### The density of states near the Fermi level and work function of films that contain rhodium

Here we summarize RPBE calculations in SIESTA 5.4.2 of the density of states near the Fermi level and work function for 7 films that contain rhodium. We took the structures as relaxed with PBEsol and did not relax them again.

```
crystal,crystal structure,film,DOS within 0.2 eV of the Fermi level (states/eV per atom),work function (eV)
Rh4Ru(311),–,"11 Å, Ru at the surface",1.56,4.3
PtRh4(311),–,"11 Å, Pt at the surface",1.37,5.0
Co4Rh(110),I4/m,4.0 Å,1.26,3.7
AlFe2Rh(110),–,"8 Å, Rh at the surface",0.98,4.1
FeRh(110),CsCl type,6.3 Å,0.76,4.5
RhPb2(101),I4/mcm,6.6 Å,0.56,3.6
Al2CuRh(110),P4/mmm,4.2 Å,0.55,4.5
```

Sorting the crystals by density of states near the Fermi level does not put them in any recognizable order of work function.